Calculated values of distance to the site's neighbours and change in volume per atom for 10 point defects in crystals that contain boron follow. Method: PET-OMat-S. Program: UPET.

```
crystal   crystal structure                      defect  mean distance to neighbours (Å)  change in volume (%)
InBP2                   R3m  Ti-doped, cell of 28 atoms                            2.352                  -4.6
ZrHf2BC2               P3m1  Ti-doped, cell of 24 atoms                            2.315                  -1.7
AlGaB2N4                R3m  Ge-doped, cell of 32 atoms                            1.827                  -1.0
AlFe2B2                Cmmm                       10% C                            1.676                  -0.3
ZrTaB2                 R-3m                    7.14% Cl                            2.527                   2.0
Mg3BN3             P6_3/mmc                    16.7% Ge                            1.791                   2.1
GaBAs2                 P3m1                    6.25% Te                            2.401                   2.3
B6Sb5N                 P31m  Cd-doped, cell of 36 atoms                            2.112                   4.3
WB2                P6_3/mmc                    12.5% Ga                            2.173                  11.8
MnB2                 P6/mmm  Cl-doped, cell of 24 atoms                            2.332                  13.0
```

ZrTaB2 with 7.14% Cl has the largest distance to the site's neighbours in the table (2.527 Å), AlFe2B2 with 10% C the smallest distance to the site's neighbours (1.676 Å). No clear link between distance to the site's neighbours and change in volume per atom appears here.